Below are the distance to the site's neighbours and maximum gap near the Fermi level of 18 arsenic-doped crystals that contain sulfur, all calculated in VASP at the rev-vdW-DF2 level.

<table>
<tr><th>crystal</th><th>crystal structure</th><th>defect</th><th>mean distance to neighbours (Å)</th><th>max. gap near the Fermi level (eV)</th></tr>
<tr><td>W4Se5S3</td><td>P3m1</td><td>As-doped, cell of 36 atoms</td><td>2.549</td><td>0.50</td></tr>
<tr><td>W4SeS7</td><td>P3m1</td><td>As-doped, cell of 36 atoms</td><td>2.552</td><td>0.64</td></tr>
<tr><td>WSeS</td><td>P-3m1</td><td>As-doped, cell of 24 atoms</td><td>2.561</td><td>0.68</td></tr>
<tr><td>Mo2TeSeS2</td><td>P3m1</td><td>As-doped, cell of 24 atoms</td><td>2.558</td><td>0.21</td></tr>
<tr><td>W2SeS3</td><td>Cm</td><td>As-doped, cell of 36 atoms</td><td>2.547</td><td>0.85</td></tr>
<tr><td>W4TeSe4S3</td><td>P3m1</td><td>As-doped, cell of 36 atoms</td><td>2.549</td><td>0.31</td></tr>
<tr><td>MoTeS</td><td>P-6m2</td><td>As-doped, cell of 24 atoms</td><td>2.577</td><td>0.27</td></tr>
<tr><td>Mo4Te5S3</td><td>Pm</td><td>As-doped, cell of 24 atoms</td><td>2.558</td><td>0.45</td></tr>
<tr><td>W2Se3S</td><td>P3m1</td><td>As-doped, cell of 24 atoms</td><td>2.562</td><td>0.75</td></tr>
<tr><td>WMoSe3S</td><td>P3m1</td><td>As-doped, cell of 24 atoms</td><td>2.545</td><td>0.46</td></tr>
<tr><td>W2TeS3</td><td>P3m1</td><td>As-doped, cell of 24 atoms</td><td>2.561</td><td>0.35</td></tr>
<tr><td>WMoSe2S2</td><td>P3m1</td><td>As-doped, cell of 24 atoms</td><td>2.546</td><td>0.67</td></tr>
<tr><td>ZnPbS2</td><td>R3m</td><td>As-doped, cell of 28 atoms</td><td>2.478</td><td>0.43</td></tr>
<tr><td>WMoTe3S</td><td>P3m1</td><td>As-doped, cell of 24 atoms</td><td>2.566</td><td>0.21</td></tr>
<tr><td>WS2</td><td>P6_3/mmc</td><td>As-doped, cell of 24 atoms</td><td>2.543</td><td>0.75</td></tr>
<tr><td>Sc2Ge2S5</td><td>P-3m1</td><td>As-doped, cell of 36 atoms</td><td>2.707</td><td>0.91</td></tr>
<tr><td>ZnSnS2</td><td>R-3m</td><td>As-doped, cell of 32 atoms</td><td>2.370</td><td>0.65</td></tr>
<tr><td>MoSeS</td><td>P-3m1</td><td>As-doped, cell of 36 atoms</td><td>2.538</td><td>0.37</td></tr>
</table>

In this table, maximum gap near the Fermi level and distance to the site's neighbours show no clear relation. The 6 crystals that contain tellurium have a mean maximum gap near the Fermi level of 0.30 eV, the others one of 0.64 eV.